For 13 crystals of space group P3m1 that contain nitrogen, the table gives the density of states near the Fermi level, lattice parameter a and density, all calculated in VASP at the r2SCAN level.

<table>
<tr><th>crystal</th><th>DOS within 0.2 eV of the Fermi level (states/eV per atom)</th><th>a (Å)</th><th>density (g/cm³)</th></tr>
<tr><td>HfWCN</td><td>0.37</td><td>2.99</td><td>14.43</td></tr>
<tr><td>TaCrWN3</td><td>0.41</td><td>2.89</td><td>12.51</td></tr>
<tr><td>HfTaNbN3</td><td>0.40</td><td>3.14</td><td>12.48</td></tr>
<tr><td>VWCN</td><td>0.54</td><td>2.95</td><td>11.18</td></tr>
<tr><td>TaNb2CN2</td><td>0.40</td><td>2.98</td><td>10.19</td></tr>
<tr><td>Ta2V3CN4</td><td>0.35</td><td>2.85</td><td>10.02</td></tr>
<tr><td>ZrMoCN</td><td>0.72</td><td>3.10</td><td>7.56</td></tr>
<tr><td>Ga2In2AsN3</td><td>0.07</td><td>3.57</td><td>6.26</td></tr>
<tr><td>NbVN2</td><td>0.48</td><td>3.10</td><td>5.95</td></tr>
<tr><td>GaBSbN</td><td>0.12</td><td>3.46</td><td>5.93</td></tr>
<tr><td>Ga2AsN</td><td>0.10</td><td>3.59</td><td>5.66</td></tr>
<tr><td>Ga3AsPN</td><td>0.06</td><td>3.70</td><td>5.08</td></tr>
<tr><td>AlGa3As3N</td><td>0.06</td><td>3.82</td><td>4.96</td></tr>
</table>

On the whole, a higher density goes along with a smaller lattice parameter a in this table. HfWCN doesn't follow this tendency: its density is higher than that of Ta2V3CN4 (14.43 g/cm³ against 10.02 g/cm³), yet its lattice parameter a is larger (2.99 Å against 2.85 Å). AlGa3As3N comes out on top for lattice parameter a with 3.82 Å, while Ta2V3CN4 sits at the bottom with 2.85 Å.

Some of these crystals exist only on paper, and calculations of this kind can't say whether all of them can be made.